**Density, formation energy and mean nearest-neighbour distance of crystals of two elements**

UPET calculations with PET-OMat-S gave the density, formation energy and mean nearest-neighbour distance of the 14 crystals of two elements set out in the table. Mean atomic masses are worked out from the formulae alone and are not part of the computed results.

```
crystal              density (g/cm³)  mean atomic mass (u)  formation energy (eV/atom)  mean nearest-neighbour distance (Å)
Sn2C (antifluorite)              6.5                    83                       1.303                                2.750
VSi (zinc blende)                3.1                    40                       0.994                                2.401
ReMo (R-3m)                     15.2                   141                       0.205                                2.786
Co3Cu (I4/mmm)                   9.0                    60                       0.114                                2.499
MnFe3 (Fm-3m)                    8.2                    56                       0.053                                2.442
Ni3Pd (Pmmm)                     9.8                    71                       0.030                                2.488
Si3Ge5 (P3m1)                    4.1                    56                       0.023                                2.424
InAg3 (P-3m1)                    9.4                   110                       0.020                                2.934
Fe2Ni (Cmme)                     8.3                    57                       0.009                                2.435
FeSn (P6/mmm)                    8.0                    87                       0.000                                2.673
ZnCu5 (P-3m1)                    8.7                    64                      -0.015                                2.557
AlAg (P-3m1)                     6.6                    67                      -0.038                                2.769
Al3Ni (R-3m)                     4.0                    35                      -0.235                                2.555
Mo8N5 (P-4m2)                    9.2                    64                      -0.296                                2.108
```

No obvious pattern links the mean atomic mass of these crystals to their formation energy. Of the crystals listed, Sn2C has the highest formation energy, at 1.303 eV/atom, whilst Mo8N5 has the lowest, at -0.296 eV/atom.